In this example we consider 7 crystals of three elements. For each of them the minimum optical phonon frequency, lattice thermal conductivity at 300 K and band gap were calculated at the PBEsol level using VASP, and the results are collected in the following table.

| crystal | structure | min. optical phonon at Γ (cm⁻¹) | lattice thermal conductivity at 300 K (W/(m K)) | band gap (eV) |
|---|---|---|---|---|
| TiGeO4 | I-4m2 | 188 | 20.58 | 2.485 |
| Mg3ZnO4 | P-43m | 179 | 37.07 | 2.655 |
| Al2InP3 | Imm2 | 87 | 29.17 | 1.423 |
| Ga3InP4 | P-4m2 | 67 | 43.28 | 1.290 |
| MgPb2Se3 | P-3m1 | 51 | 1.19 | 0.291 |
| ZnBeTe2 | Pmc2_1 | 47 | 17.81 | 1.572 |
| Zn3HgS4 | P-4m2 | 29 | 3.57 | 1.097 |

Of the crystals in the table, TiGeO4 has the highest minimum optical phonon frequency, 188 cm⁻¹, and Zn3HgS4 has the lowest, 29 cm⁻¹. When we compare band gap and minimum optical phonon frequency, we find that the two tend to rise together: a larger band gap mostly goes with a higher minimum optical phonon frequency. The tendency does not hold for every pair. Compare ZnBeTe2 and Ga3InP4: ZnBeTe2 has the larger band gap (1.572 eV against 1.290 eV), while its minimum optical phonon frequency is lower (47 cm⁻¹ against 67 cm⁻¹).

One should keep in mind that PBEsol usually underestimates band gaps compared with measurement.